A survey of crystals that contain hafnium by calculated maximum zone-centre phonon frequency without LO shift, mean nearest-neighbour distance and minimum optical phonon frequency

For 10 crystals that contain hafnium, the maximum zone-centre phonon frequency without LO shift, mean nearest-neighbour distance and minimum optical phonon frequency listed here were calculated with PET-OMat-S, using UPET.

| crystal | structure | max. phonon at Γ, no LO shift (cm⁻¹) | mean nearest-neighbour distance (Å) | min. optical phonon at Γ (cm⁻¹) |
|---|---|---|---|---|
| HfTiGe2 | R-3m | 271.19 | 2.63 | 146.1 |
| MgHfN2 | I4_1/amd | 550.58 | 2.20 | 130.9 |
| HfTaCN | P3m1 | 616.35 | 2.27 | 97.6 |
| HfNb5 | P2/m | 172.96 | 2.84 | 55.9 |
| Hf4TiSi5 | Immm | 349.94 | 2.63 | 17.5 |
| HfNbPb2S6 | Pmm2 | 446.50 | 2.48 | 17.1 |
| BaEuHf2O6 | P4/mmm | 786.57 | 2.25 | -65.8 |
| Sr2HfSnO6 | Fm-3m | 813.35 | 2.23 | -154.5 |
| HfTi2VO8 | C222 | 751.72 | 1.96 | -266.9 |
| ZrHfSi2O8 | Pmmm | 919.12 | 1.91 | -281.6 |

As a rule, the maximum zone-centre phonon frequency without LO shift tends to be lower where the minimum optical phonon frequency is higher. One exception is MgHfN2: its minimum optical phonon frequency is higher than that of HfNb5 (130.9 cm⁻¹ against 55.9 cm⁻¹), yet its maximum zone-centre phonon frequency without LO shift, 550.58 cm⁻¹, is higher than that of HfNb5, 172.96 cm⁻¹. The 4 crystals that contain oxygen have a mean minimum optical phonon frequency of -192.2 cm⁻¹, the others one of 77.5 cm⁻¹. In the table of phonon frequencies, negative entries stand for imaginary frequencies, and an imaginary frequency indicates that the structure is not stable in this form. Whether every one of these crystals can be made is not something these calculations reveal, and some exist only on paper.